For 16 point defects in crystals that contain oxygen, we calculated the change in volume per atom and distance to the site's neighbours. The calculations used PBE and were carried out in VASP.

| crystal | crystal structure | defect | change in volume (%) | mean distance to neighbours (Å) |
|---|---|---|---|---|
| MgZnO2 | P3m1 | 5.56% N, +0.8% biaxial strain in the (0001) plane | -0.13 | 2.03 |
| YTaO4 | P2/c | Lu-doped, cell of 24 atoms | -0.81 | 2.37 |
| BaTiO3 | R3m | K-doped, −1% biaxial strain in the (0001) plane, cell of 35 atoms | -0.44 | 2.88 |
| ZnAlInO4 | R3m | Ge-doped, cell of 28 atoms | 2.41 | 1.92 |
| LaFe2BiO6 | R3 | Pb-doped, cell of 30 atoms | 6.42 | 2.31 |
| Na2HgO2 | I4/mmm | Cd-doped, cell of 25 atoms | 0.39 | 2.36 |
| ZnSnO3 | R-3 | 12.5% Cu | -0.17 | 2.08 |
| ZrTiPb2O6 | P4mm | Hf-doped, cell of 40 atoms | -0.75 | 2.07 |
| Na2TeO | P31m | 16.7% N | 1.86 | 2.21 |
| NaLiNb2O6 | R3 | Mg-doped, cell of 40 atoms | -2.01 | 2.17 |
| AlBi3O6 | R3 | Sn-doped, cell of 30 atoms | -3.02 | 2.13 |
| MgZn2O3 | Imm2 | Ga-doped, cell of 30 atoms | 0.81 | 1.91 |
| TiHClO | Pmm2 | 25% S | -0.97 | 2.31 |
| Y2Hf2O7 | Fd-3m | Bi-doped, cell of 44 atoms | 2.29 | 2.25 |
| Zn5CdO6 | P3m1 | S-doped, cell of 48 atoms | 2.19 | 2.25 |
| HfGeSn2O8 | Cmm2 | Bi-doped, cell of 24 atoms | 3.25 | 2.22 |

Sorting the crystals by distance to the site's neighbours does not sort them by change in volume per atom in any recognisable way.